Crystals with the cubic perovskite structure that contain fluorine: band gaps

The following table covers 9 crystals with the cubic perovskite structure that contain fluorine. The band gaps given there were calculated in CP2K with PBE. The crystal structures had been relaxed beforehand with PBEsol. Unlike the other columns, the mean atomic mass is taken from the formula rather than from the calculations.

```
crystal	mean atomic mass (u)	band gap (eV)
KCrF3	30	0.0
CsHgF3	78	0.6
CsSnF3	62	1.4
KSnF3	43	1.6
CsPbF3	79	2.6
RbCdF3	51	3.2
CsCdF3	60	3.4
CsSrF3	56	6.4
KMgF3	24	7.3
```

Of the crystals in the table, KMgF3 has the largest band gap, at 7.3 eV, and KCrF3 has the smallest band gap, at 0.0 eV. I see no clear relation between the band gap and the mean atomic mass in this table.